Collected here are 12 elemental crystals together with their volume per atom and density, as calculated in VASP 6.6.1 with RPBE+D3(BJ).

```
crystal,structure,volume per atom (Å³),density (g/cm³)
Cl,Cmce,25.7,2.3
Ge,diamond,21.1,5.7
Si,P6_3/mmc,18.5,2.5
Mo,bcc,13.6,11.7
Pt,bcc,13.6,23.9
Re,P6_3/mmc,13.4,23.0
Os,hcp,13.0,24.3
Co,P6_3/mmc,9.7,10.1
Co,hcp,9.7,10.1
Ni,fcc,9.6,10.2
C,P6_3/mmc,5.5,3.6
C,diamond,5.5,3.6
```

Among these crystals, Cl has the lowest density, 2.3 g/cm³, and Os the highest, 24.3 g/cm³. For these crystals, there is no evident connection between the density and the volume per atom. To obtain the density, divide the mean atomic mass in u by the volume per atom in Å³ and multiply by 1.6605, which gives the value in g/cm³.